Calculations with r2SCAN+D3(BJ) in VASP gave the ionisation energy and band gap of 7 films with (010) faces, which the table reports. Before these calculations, all structures had been relaxed with r2SCAN.

| crystal | crystal structure | film | ionisation energy (eV) | band gap (eV) |
|---|---|---|---|---|
| KClO3(010) | P2_1/m | 16.8 Å | 6.999 | 5.744 |
| AlIn2P3(010) | Cc | 3.5 Å | 5.736 | 2.556 |
| CaCl2(010) | Pnnm | 9.7 Å | 8.117 | 5.929 |
| SiGe3(010) | Imm2 | 13.1 Å, H-capped | 4.381 | 0.738 |
| NaHO(010) | P2_1/m | 8.4 Å | 4.453 | 3.274 |
| BiSeI(010) | Pnma | 8.5 Å | 6.126 | 2.205 |
| GaIn2SbAs2(010) | Imm2 | 12.9 Å | 4.747 | 0.827 |

Across the table, the band gap mostly increases with the ionisation energy. BiSeI(010) and NaHO(010) depart from this tendency. The ionisation energy of BiSeI(010) is higher (6.126 eV against 4.453 eV), but its band gap is smaller (2.205 eV against 3.274 eV). Of all entries, CaCl2(010) has the largest band gap (5.929 eV) and SiGe3(010) the smallest band gap (0.738 eV).